Crystals that contain arsenic: maximum zone-centre phonon frequency without LO shift, formation energy and minimum optical phonon frequency

The table lists maximum zone-centre phonon frequency without LO shift, formation energy and minimum optical phonon frequency for 7 crystals that contain arsenic. All values were calculated at the MACE-MPA-0 level with MACE.

```
crystal                max. phonon at Γ, no LO shift (cm⁻¹)  formation energy (eV/atom)  min. optical phonon at Γ (cm⁻¹)
AlGa2AsP4 (P-4m2)                                    407.75                     −0.2224                              −38
Cu4Sn4AsP3 (P-43m)                                   174.11                      0.2995                              −76
GaCuAsBr (I2_12_12_1)                                247.81                     −0.2633                               16
Al2AsP (R-3m)                                        286.50                     −0.2829                              114
Fe3As (Cu3Au type)                                   204.65                      0.0091                              114
TiIrAs (half-Heusler)                                226.98                     −0.7317                              171
Nb6As5P (P-62m)                                      274.45                     −0.7265                              114
```

The highest formation energy in the table is that of Cu4Sn4AsP3 (0.2995 eV/atom), the lowest that of TiIrAs (−0.7317 eV/atom). The data show a general tendency for minimum optical phonon frequency to fall as formation energy rises. Fe3As departs from the tendency relative to GaCuAsBr: formation energy 0.0091 eV/atom against −0.2633 eV/atom, minimum optical phonon frequency 114 cm⁻¹ against 16 cm⁻¹. Its minimum optical phonon frequency is thus higher although its formation energy is higher. Phonon frequencies below zero in the table are imaginary frequencies written with a minus sign. Their presence means the structure is not stable as given.